The table lists the density of states near the Fermi level and work function of 12 films with (101) faces, calculated with PBEsol in SIESTA 5.4.2. All structures had been relaxed with r2SCAN prior to these calculations.

| crystal | crystal structure | film | DOS within 0.2 eV of the Fermi level (states/eV per atom) | work function (eV) |
|---|---|---|---|---|
| Ti2N(101) | rutile | 7.7 Å | 1.11 | 2.47 |
| V5S4(101) | I4/m | 8.8 Å | 0.77 | 3.41 |
| Ba2LuCu3O6(101) | P4/mmm | 3.6 Å | 1.12 | 3.61 |
| Al5Co4Ru(101) | P4/mmm | 11.2 Å | 0.68 | 3.86 |
| BaRu2As2(101) | I4/mmm | 11.8 Å | 0.65 | 3.90 |
| CoCuSn4(101) | P4/mmm | 10.8 Å | 0.54 | 4.17 |
| NiPdSn4(101) | P4/mmm | 7.3 Å | 0.49 | 4.26 |
| LaNi2As2(101) | I4/mmm | 3.8 Å | 0.72 | 4.30 |
| TlNi2S2(101) | I4/mmm | 10.7 Å | 0.92 | 4.65 |
| VO2(101) | P4_2/mnm | 7.2 Å | 0.27 | 4.69 |
| TiNiSi4(101) | P4/mmm | 9.5 Å | 0.48 | 4.89 |
| NiRuSi4(101) | P4/mmm | 6.4 Å | 0.40 | 5.01 |

A higher density of states near the Fermi level is mostly accompanied by a smaller work function. Compared with BaRu2As2(101), TlNi2S2(101) has a higher density of states near the Fermi level (0.92 states/eV per atom against 0.65 states/eV per atom), while its work function is larger (4.65 eV against 3.90 eV). The density of states near the Fermi level ranges from 0.27 states/eV per atom for VO2(101) to 1.12 states/eV per atom for Ba2LuCu3O6(101). Density of states near the Fermi level is almost the same for Ti2N(101) and Ba2LuCu3O6(101) (1.11 states/eV per atom, 1.12 states/eV per atom), whereas their work function values are 2.47 eV and 3.61 eV.